Listed below are 9 films with (11-20) faces with their band gap, ionisation energy and electron affinity. All values were computed with PBE using SIESTA. The geometries were taken from a prior relaxation with PBEsol.

| crystal | crystal structure | film | band gap (eV) | ionisation energy (eV) | electron affinity (eV) |
|---|---|---|---|---|---|
| Ga3As2P(11-20) | P3m1 | 9.9 Å | 0.9 | 4.92 | 4.064 |
| Li2NbBiO6(11-20) | R-3 | 7.8 Å | 1.0 | 6.88 | 5.895 |
| Pb2SeS(11-20) | R-3m | 4.2 Å | 1.7 | 4.62 | 2.937 |
| Zn5TeSe2S2(11-20) | R3m | 6.0 Å | 2.4 | 5.52 | 3.096 |
| GaInS3(11-20) | R3c | 9.5 Å | 1.1 | 6.33 | 5.274 |
| Ge(11-20) | R-3 | 7.4 Å, H-capped | 1.1 | 4.55 | 3.415 |
| Cd3HgTe3Se(11-20) | R3m | 11.3 Å | 1.2 | 5.11 | 3.885 |
| In3As2P(11-20) | P3m1 | 4.3 Å | 1.7 | 5.12 | 3.381 |
| Si4GeC(11-20) | P3m1 | 3.6 Å | 0.5 | 4.79 | 4.262 |

A larger band gap mostly goes with a smaller electron affinity in these crystals. A deviation: Li2NbBiO6(11-20) has band gap 1.0 eV and electron affinity 5.895 eV, while Si4GeC(11-20) has band gap 0.5 eV and electron affinity 4.262 eV. Although the band gap of Li2NbBiO6(11-20) is larger, its electron affinity is larger. Mean band gap: 1.8 eV for the 3 crystals that contain selenium, 1.1 eV for the rest.